The following table gives the density and elastic constant C33 for 14 crystals of space group I4/mmm that contain copper. The values are results of PBEsol calculations run in the unnamed code.

```json
[
  {"crystal": "Ta2CuRu", "density (g/cm³)": 14.61, "C33 (GPa)": 346.8},
  {"crystal": "NiCu2Pt", "density (g/cm³)": 13.08, "C33 (GPa)": 258.5},
  {"crystal": "CaCu2", "density (g/cm³)": 5.29, "C33 (GPa)": 108.8},
  {"crystal": "Ti3Cu2", "density (g/cm³)": 6.26, "C33 (GPa)": 172.2},
  {"crystal": "Al4Co2CuRu", "density (g/cm³)": 6.67, "C33 (GPa)": 236.7},
  {"crystal": "CuPt8", "density (g/cm³)": 20.43, "C33 (GPa)": 355.2},
  {"crystal": "InCuAg2", "density (g/cm³)": 9.97, "C33 (GPa)": 130.7},
  {"crystal": "AlCu2", "density (g/cm³)": 6.97, "C33 (GPa)": 216.6},
  {"crystal": "GaCu2", "density (g/cm³)": 8.77, "C33 (GPa)": 197.8},
  {"crystal": "CaCu2S2", "density (g/cm³)": 4.76, "C33 (GPa)": 155.9},
  {"crystal": "CuPdSn", "density (g/cm³)": 9.79, "C33 (GPa)": 177.1},
  {"crystal": "SrCu2S2", "density (g/cm³)": 5.40, "C33 (GPa)": 137.8},
  {"crystal": "CuAg3", "density (g/cm³)": 10.44, "C33 (GPa)": 155.4},
  {"crystal": "BaCu2S2", "density (g/cm³)": 5.97, "C33 (GPa)": 126.2}
]
```

Among the entries, CuPt8 has the highest density, at 20.43 g/cm³, and CaCu2S2 has the lowest density, at 4.76 g/cm³. The elastic constant C33 and the density show a broad tendency to go together. Crystals with a higher elastic constant C33 mostly also have a higher density. A counterexample is provided by Al4Co2CuRu and CuAg3. The former has the higher elastic constant C33, 236.7 GPa as opposed to 155.4 GPa, but the lower density, 6.67 g/cm³ as opposed to 10.44 g/cm³.